Below are 12 crystals of space group I4/mmm that contain nitrogen with their elastic constant C11, maximum zone-centre phonon frequency without LO shift and elastic constant C12. The values were calculated with MACE-MPA-0, using MACE.

```
crystal     C11 (GPa)  max. phonon at Γ, no LO shift (cm⁻¹)  C12 (GPa)
TiNb2CN2        476.3                                611.43      297.4
Ti2NbN3         456.4                                540.73      263.0
Zr4NbN5         418.0                                481.32      236.0
Ti4NbN5         451.9                                536.43      229.5
Hf2VN3          437.8                                595.50      181.8
HfTi2CN2        512.1                                564.54      170.3
Zr5C2N3         466.4                                533.37      165.9
Hf2CrCN2        438.4                                555.84      164.7
Sc2AlInN4       337.8                                529.58      128.4
YSc2InN4        341.0                                542.84       98.9
YIn2BN4         137.1                               1028.38       79.3
Sc2Ga2As3N      171.3                                502.64       58.0
```

In most cases, the crystal with the higher elastic constant C11 also has the higher elastic constant C12. Not every pair follows the tendency. Zr5C2N3 has a higher elastic constant C11 than Zr4NbN5 (466.4 GPa against 418.0 GPa), yet its elastic constant C12 of 165.9 GPa is lower than the 236.0 GPa of Zr4NbN5. The same kind of exception occurs for HfTi2CN2 and Ti2NbN3. Although HfTi2CN2 has the higher elastic constant C11 of the two (512.1 GPa against 456.4 GPa), its elastic constant C12 is lower: 170.3 GPa against 263.0 GPa. The elastic constant C11 ranges from 137.1 GPa for YIn2BN4 to 512.1 GPa for HfTi2CN2. Of the crystals, 3 contain indium. Their mean elastic constant C11 is 272.0 GPa, that of the others 425.4 GPa.

Some of these crystals exist only on paper, and calculations like these do not tell whether all of them can be made.